**Results for crystals of three elements: density of states near the Fermi level and mean nearest-neighbour distance**

This table holds density of states near the Fermi level and mean nearest-neighbour distance for 13 crystals of three elements. The values come from LDA calculations run in VASP 6.6.1. The mean atomic mass is fixed by the chemical formula rather than computed.

```
crystal,structure,DOS within 0.2 eV of the Fermi level (states/eV per atom),mean atomic mass (u),mean nearest-neighbour distance (Å)
Ti3VC4,I4/mmm,0.3,30.32,2.10
Cu2SiO4,I-42m,0.5,31.31,1.72
MoGeO4,Cmmm,0.4,38.76,1.89
VMoN2,P3m1,0.4,43.73,2.08
Ti2GaC,P6_3/mmc,0.3,44.37,2.25
Ru2BC,R-3m,0.4,56.24,2.14
TiIrO3,R3c,0.9,57.62,1.97
In2CO,P3m1,0.2,64.41,2.17
Y2ScNb,Pmm2,1.2,78.92,3.15
Ta2RuN3,P-6,0.6,84.17,2.04
NiRhRu2,P3m1,1.1,90.94,2.54
NiPtMo2,Pmm2,0.8,111.42,2.65
GaInPt4,P-6m2,0.3,160.81,2.60
```

Of all entries, Y2ScNb has the largest mean nearest-neighbour distance (3.15 Å) and Cu2SiO4 the smallest mean nearest-neighbour distance (1.72 Å). The mean nearest-neighbour distance and the mean atomic mass tend to rise together: a larger mean nearest-neighbour distance usually comes with a higher mean atomic mass.

Ti2GaC and Ta2RuN3 go against this. The mean nearest-neighbour distance is 2.25 Å for Ti2GaC and 2.04 Å for Ta2RuN3, while the mean atomic mass is 44.37 u for Ti2GaC and 84.17 u for Ta2RuN3, so Ti2GaC has the lower mean atomic mass despite its larger mean nearest-neighbour distance. The same happens for Ti3VC4 and TiIrO3. Although Ti3VC4 has the larger mean nearest-neighbour distance of the two (2.10 Å for Ti3VC4, 1.97 Å for TiIrO3), its mean atomic mass is lower, with 30.32 u against 57.62 u for TiIrO3.